For 20 crystals that contain niobium, the table shows the formation energy and mean nearest-neighbour distance. These were obtained from PET-OMAD-S calculations in UPET. The column with the mean atomic mass is not a computed result. It is derived from the formula. Whether each crystal can be made is not settled by such calculations. Some of them exist only on paper.

| crystal | formation energy (eV/atom) | mean atomic mass (u) | mean nearest-neighbour distance (Å) |
|---|---|---|---|
| HfTi2Ta2NbN6 (Pmm2) | -1.56 | 68 | 2.150 |
| LaLuNb2S8 (I-4) | -1.17 | 63 | 2.380 |
| TaNb2P3 (Fdd2) | -1.08 | 77 | 2.515 |
| Nb2CN (Amm2) | -0.93 | 53 | 2.161 |
| TaNb3As2P2 (Cm) | -0.90 | 84 | 2.534 |
| TaNbSe3 (P2_1/m) | -0.86 | 102 | 2.564 |
| LuNbSi2 (Pmc2_1) | -0.70 | 81 | 2.551 |
| Hf4Ta5NbSi6 (P3) | -0.69 | 118 | 2.629 |
| Nb3InN4 (Pm-3m) | -0.66 | 56 | 2.226 |
| TaNbCu6S8 (P-42m) | -0.63 | 57 | 2.316 |
| TaNb3V2C6 (C2/m) | -0.57 | 53 | 2.125 |
| Zr2TiNbSi4 (Pmmm) | -0.56 | 54 | 2.625 |
| Ti3NbH8 (Pm-3m) | -0.54 | 20 | 1.905 |
| TiTaNbRu3 (Amm2) | -0.41 | 104 | 2.664 |
| HfNbAl6 (Cmmm) | -0.39 | 54 | 2.730 |
| Nb3Sn (Pm-3n) | -0.22 | 99 | 2.707 |
| ScTa2NbRe2 (Cm) | -0.10 | 145 | 2.772 |
| NbW (I4_1/amd) | -0.02 | 138 | 2.778 |
| Nb3Ag (P2/m) | 0.16 | 97 | 2.743 |
| YNb (R-3m) | 0.49 | 91 | 3.158 |

Crystals with a higher formation energy mostly have a larger mean nearest-neighbour distance as well. There are exceptions. The tendency fails for Ti3NbH8 and TaNb3As2P2. Of the two, Ti3NbH8 has the higher formation energy, with -0.54 eV/atom against -0.90 eV/atom. But the mean nearest-neighbour distance of Ti3NbH8 is smaller: 1.905 Å against 2.534 Å. The formation energy ranges from -1.56 eV/atom for HfTi2Ta2NbN6 to 0.49 eV/atom for YNb. The formation energy averages -1.05 eV/atom over the 3 crystals that contain nitrogen. Over the rest it averages -0.48 eV/atom.